Below are lattice parameter c, effective electron mass and volume per atom of 6 crystals of space group P-4m2 that contain sulfur, calculated with PBE+D3(BJ) using the unnamed code.

```
crystal,c (Å),electron mass (mₑ),volume per atom (Å³)
Bi2SI2O,8.68,0.210,26.7
SiPbS4,10.91,0.188,23.4
Bi2SBr2O,7.78,0.239,23.4
SiSnS4,11.02,0.245,22.9
Bi2SCl2O,7.34,0.284,21.7
SiGeS4,10.94,0.424,21.3
```

SiGeS4 tops the table in effective electron mass with 0.424 mₑ, while SiPbS4 sits at the bottom with 0.188 mₑ. Crystals with a larger volume per atom mostly have a smaller effective electron mass. Compare Bi2SI2O and SiPbS4: the volume per atom of Bi2SI2O is larger (26.7 Å³ against 23.4 Å³), while its effective electron mass is larger (0.210 mₑ against 0.188 mₑ). Down the group, the effective electron mass goes down step by step (SiGeS4 0.424 mₑ, SiSnS4 0.245 mₑ, SiPbS4 0.188 mₑ).